# Table of crystals that contain zinc with product of resistivity and mean free path and elastic constant C11

The numbers below are calculated, not measured: product of resistivity and mean free path and elastic constant C11 for 7 crystals that contain zinc, obtained with PBEsol in VASP.

| crystal | resistivity × mean free path (×10⁻¹⁶ Ω m²) | C11 (GPa) |
|---|---|---|
| BaZn (CsCl type) | 12.940 | 44.91 |
| ZnAu (CsCl type) | 8.177 | 149.67 |
| Y3Zn2Cu (P4/mmm) | 14.147 | 105.12 |
| Y3Mg2Zn (P-3m1) | 15.148 | 94.49 |
| NbZn (P4/mmm) | 9.629 | 254.30 |
| ZnCu (NiAs type) | 7.096 | 183.67 |
| SrZn5 (P6/mmm) | 12.235 | 97.03 |

- The highest elastic constant C11 in the table belongs to NbZn (254.30 GPa). The lowest belongs to BaZn (44.91 GPa).
- Looking down the columns, crystals with a larger product of resistivity and mean free path usually show a lower elastic constant C11.
- Compare Y3Zn2Cu with BaZn. Although Y3Zn2Cu has the larger product of resistivity and mean free path, 14.147 ×10⁻¹⁶ Ω m² against 12.940 ×10⁻¹⁶ Ω m², its elastic constant C11 of 105.12 GPa is higher than that of BaZn, 44.91 GPa.